# Computed outward shift of the neighbours, maximum shift of a host atom and defect formation energy for point defects in crystals that contain magnesium

Listed below are the outward shift of the neighbours, maximum shift of a host atom and defect formation energy of 12 point defects in crystals that contain magnesium, as calculated with MACE-MPA-0+D3(BJ) using MACE 0.3.16.

```json
[
  {"crystal": "Mg2ZnCdTe4", "crystal structure": "Pm", "defect": "Te-on-Mg antisite (site 1 of 2), cell of 32 atoms", "mean outward shift of neighbours (Å)": 0.1, "max. shift of a host atom (Å)": 0.50, "defect formation energy (eV)": 2.98},
  {"crystal": "MgZn5O6", "crystal structure": "P3m1", "defect": "O vacancy (site 2 of 6), cell of 35 atoms", "mean outward shift of neighbours (Å)": -0.3, "max. shift of a host atom (Å)": 0.35, "defect formation energy (eV)": 4.32},
  {"crystal": "MgZn2O3", "crystal structure": "R3", "defect": "O vacancy (site 4 of 4), cell of 23 atoms", "mean outward shift of neighbours (Å)": -0.3, "max. shift of a host atom (Å)": 0.33, "defect formation energy (eV)": 4.39},
  {"crystal": "MgZnO2", "crystal structure": "R3m", "defect": "O vacancy (next to 1 Mg and 3 Zn), cell of 27 atoms", "mean outward shift of neighbours (Å)": -0.2, "max. shift of a host atom (Å)": 0.30, "defect formation energy (eV)": 4.88},
  {"crystal": "Mg3In2SiO8", "crystal structure": "Cm", "defect": "O vacancy (site 6 of 8), cell of 27 atoms", "mean outward shift of neighbours (Å)": 0.3, "max. shift of a host atom (Å)": 0.40, "defect formation energy (eV)": 5.44},
  {"crystal": "Mg3Zn2O5", "crystal structure": "C2/m", "defect": "O vacancy (next to 3 Mg and 3 Zn), cell of 29 atoms", "mean outward shift of neighbours (Å)": -0.1, "max. shift of a host atom (Å)": 0.28, "defect formation energy (eV)": 5.77},
  {"crystal": "Mg3ZnO4", "crystal structure": "P4/mmm", "defect": "O vacancy (site 3 of 3), +1.6% biaxial strain in the (001) plane, cell of 31 atoms", "mean outward shift of neighbours (Å)": 0.0, "max. shift of a host atom (Å)": 0.31, "defect formation energy (eV)": 6.15},
  {"crystal": "MgZn3O4", "crystal structure": "Pmm2", "defect": "Mg vacancy, −1% biaxial strain in the (001) plane, cell of 31 atoms", "mean outward shift of neighbours (Å)": 0.1, "max. shift of a host atom (Å)": 0.16, "defect formation energy (eV)": 7.22},
  {"crystal": "MgCl2", "crystal structure": "CdI2 type", "defect": "Mg vacancy, cell of 26 atoms", "mean outward shift of neighbours (Å)": 0.1, "max. shift of a host atom (Å)": 0.08, "defect formation energy (eV)": 7.28},
  {"crystal": "Mg5ZnO6", "crystal structure": "Cmmm", "defect": "Mg vacancy (site 3 of 3), cell of 23 atoms", "mean outward shift of neighbours (Å)": 0.1, "max. shift of a host atom (Å)": 0.21, "defect formation energy (eV)": 7.50},
  {"crystal": "Mg4ZrTiO8", "crystal structure": "C2/m", "defect": "Mg vacancy (6-fold site), cell of 27 atoms", "mean outward shift of neighbours (Å)": 0.1, "max. shift of a host atom (Å)": 0.18, "defect formation energy (eV)": 8.02},
  {"crystal": "MgZnSn2O6", "crystal structure": "R3", "defect": "Sn vacancy (site 1 of 2), cell of 39 atoms", "mean outward shift of neighbours (Å)": 0.2, "max. shift of a host atom (Å)": 0.24, "defect formation energy (eV)": 9.86}
]
```

The largest maximum shift of a host atom in the table is found for the Te-on-Mg antisite in Mg2ZnCdTe4, at 0.50 Å, and the smallest for the Mg vacancy in MgCl2, at 0.08 Å. Where the defect formation energy is higher, the maximum shift of a host atom is mostly smaller. One deviation from the trend is found when the Sn vacancy in MgZnSn2O6 is compared with the Mg vacancy in MgZn3O4: with a higher defect formation energy (9.86 eV against 7.22 eV), the Sn vacancy in MgZnSn2O6 nevertheless has a maximum shift of a host atom that is larger (0.24 Å against 0.16 Å). A further exception is found for the O vacancy in Mg3In2SiO8 and the O vacancy in MgZn2O3: the O vacancy in Mg3In2SiO8 has the higher defect formation energy of the two (5.44 eV against 4.39 eV), yet its maximum shift of a host atom (0.40 Å) is larger than that of the O vacancy in MgZn2O3 (0.33 Å). All defects were treated as neutral. Their energies are given for exchange of atoms with the pure elements.